# Crystals that contain strontium compared by density, mean nearest-neighbour distance and degree of spin polarisation near the Fermi level

The table below gives the calculated density, mean nearest-neighbour distance and degree of spin polarisation near the Fermi level of 10 crystals that contain strontium, obtained with PBE in VASP. The mean atomic mass is not a calculated result but follows from the formula.

```
crystal	density (g/cm³)	mean atomic mass (u)	mean nearest-neighbour distance (Å)	degree of spin polarisation (%)
Sr2RuSnO6 (C2/m)	6.18	49.1	2.1199	100
SrMnIn2 (I4/mmm)	5.58	93.0	3.1107	15
SrCaFe2Bi4 (P4mm)	8.10	134.4	3.0226	45
SrYCuAgO5 (P4mm)	5.75	47.5	2.1437	7
SrDyCdSbO6 (F-43m)	6.64	58.0	2.2011	91
Sr2MgReS6 (I4/m)	4.38	57.8	2.5175	46
Sr2MnRePb4 (I-4m2)	8.80	155.6	3.0420	20
BaSrRhO4 (I4mm)	6.23	56.0	2.1896	47
Sr2IrS2O2 (Imm2)	5.86	66.2	2.2946	2
SrCaRuO4 (I4mm)	5.21	41.8	2.0884	9
```

In most cases a crystal with a higher mean atomic mass also has a larger mean nearest-neighbour distance. The tendency does not hold for Sr2RuSnO6 against SrYCuAgO5: the mean atomic mass is higher for Sr2RuSnO6 (49.1 u against 47.5 u), whereas its mean nearest-neighbour distance is smaller (2.1199 Å against 2.1437 Å). The largest mean nearest-neighbour distance belongs to SrMnIn2 (3.1107 Å), the smallest mean nearest-neighbour distance to SrCaRuO4 (2.0884 Å).